Calculated density and volume per atom of crystals that contain molybdenum

Values of density and volume per atom for 9 crystals that contain molybdenum are given below. They were calculated with the unnamed plane-wave code at the r2SCAN level. Mean atomic masses are given from the formula and are not calculation results.

\begin{tabular}{lrrrr}
\hline
crystal & structure & density (g/cm³) & mean atomic mass (u) & volume per atom (Å³) \\
\hline
MoS2 & R-3m & 4.72 & 53.4 & 18.77 \\
MoS2 & P-3m1 & 4.74 & 53.4 & 18.69 \\
MoP & P-6m2 & 7.31 & 63.5 & 14.42 \\
MoTe2 & fluorite & 8.01 & 117.0 & 24.28 \\
Mo2Br & cubic Laves & 8.21 & 90.6 & 18.32 \\
Mo3Si & Pm-3n & 9.00 & 79.0 & 14.57 \\
Mo2N & I4\_1/amd & 9.53 & 68.6 & 11.96 \\
HfMo & Cmmm & 12.53 & 137.2 & 18.18 \\
Ir3Mo & P6\_3/mmc & 19.40 & 168.2 & 14.39 \\
\hline
\end{tabular}

For MoTe2 the volume per atom is 24.28 Å³, the largest value here. For Mo2N it is 11.96 Å³, the smallest value. The density and the volume per atom tend to move in opposite directions in this table. MoTe2 and MoS2 (P-3m1) go against this tendency. MoTe2 has the higher density of the two (8.01 g/cm³ against 4.74 g/cm³). Yet its volume per atom is larger: 24.28 Å³ against 18.69 Å³. MoTe2 is denser than MoS2 (P-3m1) even though its volume per atom is larger. This is because its atoms are heavier on average, at 117.0 u against 53.4 u.